Calculated formation energy, Drude plasma energy, minimum optical phonon frequency and basal-plane product of resistivity and mean free path for crystals that contain copper

The table below lists 11 crystals that contain copper with their formation energy, Drude plasma energy, minimum optical phonon frequency and basal-plane product of resistivity and mean free path. All of these values come from PBEsol calculations run in VASP.

| crystal | structure | formation energy (eV/atom) | Drude plasma energy (eV) | min. optical phonon at Γ (cm⁻¹) | basal-plane product of resistivity and mean free path (×10⁻¹⁶ Ω m²) |
|---|---|---|---|---|---|
| AlCuPt2 | P4/mmm | -0.717 | 4.15 | 99 | 23.790 |
| Al2Ni2Cu | I4/mmm | -0.403 | 5.84 | 145 | 8.330 |
| LiCu2P2 | I4/mmm | -0.361 | 4.87 | 92 | 17.471 |
| Ga4CuIr | I422 | -0.253 | 5.74 | 91 | 9.632 |
| ScCu2 | I4/mmm | -0.248 | 4.67 | 164 | 12.514 |
| LaCu2 | P6/mmm | -0.172 | 5.24 | 120 | 9.527 |
| AlCu | NiAs type | -0.026 | 6.33 | 159 | 11.980 |
| TaCu2Rh | P4/mmm | -0.014 | 4.71 | 127 | 6.853 |
| In2CoCu | P4/mmm | 0.093 | 5.48 | 103 | 12.412 |
| Cu2AgRh | P3m1 | 0.141 | 6.67 | 62 | 6.538 |
| CuW | P4/mmm | 0.359 | 7.33 | 156 | 5.068 |

Of all the crystals here, ScCu2 has the highest minimum optical phonon frequency, at 164 cm⁻¹, and Cu2AgRh has the lowest, at 62 cm⁻¹. Knowing the formation energy of a crystal here doesn't let you guess its minimum optical phonon frequency. There is no clear pattern between them.